**Defect formation energy and density of states near the Fermi level of point defects in crystals that contain hafnium**

This table holds defect formation energy and density of states near the Fermi level for 10 point defects in crystals that contain hafnium. The calculations used PBE as implemented in CP2K.

```json
[
  {"crystal": "Hf2InC", "crystal structure": "P6_3/mmc", "defect": "Hf vacancy, cell of 31 atoms", "defect formation energy (eV)": 5.15, "DOS within 0.4 eV of the Fermi level (states/eV per atom)": 0.414},
  {"crystal": "ZrHf3CN3", "crystal structure": "R3m", "defect": "N vacancy (site 1 of 3), cell of 31 atoms", "defect formation energy (eV)": 3.48, "DOS within 0.4 eV of the Fermi level (states/eV per atom)": 0.284},
  {"crystal": "Zr2HfCN2", "crystal structure": "Immm", "defect": "N vacancy, cell of 29 atoms", "defect formation energy (eV)": 3.39, "DOS within 0.4 eV of the Fermi level (states/eV per atom)": 0.267},
  {"crystal": "Zr2Hf3N5", "crystal structure": "R-3m", "defect": "N vacancy (next to 6 Zr), cell of 29 atoms", "defect formation energy (eV)": 3.18, "DOS within 0.4 eV of the Fermi level (states/eV per atom)": 0.316},
  {"crystal": "ZrHfTiN3", "crystal structure": "P3m1", "defect": "Zr vacancy, cell of 23 atoms", "defect formation energy (eV)": 2.58, "DOS within 0.4 eV of the Fermi level (states/eV per atom)": 0.313},
  {"crystal": "ZrHfMo4", "crystal structure": "F-43m", "defect": "Mo-on-Hf antisite, cell of 24 atoms", "defect formation energy (eV)": 1.69, "DOS within 0.4 eV of the Fermi level (states/eV per atom)": 0.674},
  {"crystal": "HfTaN2", "crystal structure": "P-6m2", "defect": "Hf vacancy, cell of 35 atoms", "defect formation energy (eV)": 1.33, "DOS within 0.4 eV of the Fermi level (states/eV per atom)": 0.287},
  {"crystal": "Zr3HfCN3", "crystal structure": "R3m", "defect": "H interstitial, cell of 33 atoms", "defect formation energy (eV)": 1.31, "DOS within 0.4 eV of the Fermi level (states/eV per atom)": 0.293},
  {"crystal": "HfTi6N7", "crystal structure": "C2/m", "defect": "Hf-on-Ti antisite (site 2 of 3), cell of 28 atoms", "defect formation energy (eV)": -0.16, "DOS within 0.4 eV of the Fermi level (states/eV per atom)": 0.394},
  {"crystal": "Hf2TiCN2", "crystal structure": "P3m1", "defect": "Hf-on-Ti antisite (next to 6 N), cell of 36 atoms", "defect formation energy (eV)": -0.44, "DOS within 0.4 eV of the Fermi level (states/eV per atom)": 0.276}
]
```

The Mo-on-Hf antisite in ZrHfMo4 has the highest density of states near the Fermi level, at 0.674 states/eV per atom. The N vacancy in Zr2HfCN2 has the lowest density of states near the Fermi level, at 0.267 states/eV per atom. We see no clear link between the defect formation energy and the density of states near the Fermi level here.

All defects are neutral, and their energies refer to exchange of atoms with the pure elements.